## Crystals that contain silver compared by density, formation energy and volume per atom

Each row of the table belongs to one of 11 crystals that contain silver and gives density, formation energy and volume per atom, calculated with PET-MAD-S 1.6 in UPET.

| crystal | density (g/cm³) | formation energy (eV/atom) | volume per atom (Å³) |
|---|---|---|---|
| MgScAg2 (Heusler) | 6.2 | −0.256 | 19.1 |
| Ag3Sn (P6_3/mmc) | 9.7 | 0.028 | 18.9 |
| Ag2GeS3 (Cmc2_1) | 4.8 | −0.319 | 22.4 |
| InAgAu2 (F-43m) | 13.8 | −0.063 | 18.6 |
| La3Ag3AuSn4 (Cm) | 8.4 | −0.679 | 25.3 |
| ZnAg2GeS4 (I-4) | 4.7 | −0.513 | 21.5 |
| Al3Cu4Ag3 (P3m1) | 7.6 | 0.013 | 14.5 |
| InCuAg5Sn (Pmm2) | 9.7 | 0.026 | 17.8 |
| LiAg (Cmcm) | 5.7 | −0.115 | 16.8 |
| Cu2AgAu (I4/mmm) | 12.4 | 0.018 | 14.5 |
| Ga2AgAuS4 (I-4) | 5.6 | −0.559 | 21.3 |

In most cases, the volume per atom is smaller where the formation energy is higher. Ag3Sn runs against this: its formation energy is higher than that of Al3Cu4Ag3 (0.028 eV/atom against 0.013 eV/atom), yet its volume per atom, 18.9 Å³, is larger than the 14.5 Å³ of Al3Cu4Ag3. Likewise, Ag2GeS3 has a higher formation energy than Ga2AgAuS4 (−0.319 eV/atom vs. −0.559 eV/atom), and still the volume per atom of Ag2GeS3, 22.4 Å³, is larger than that of Ga2AgAuS4, 21.3 Å³. For the 3 crystals that contain copper, the mean volume per atom comes to 15.6 Å³. The other crystals give a mean of 20.5 Å³.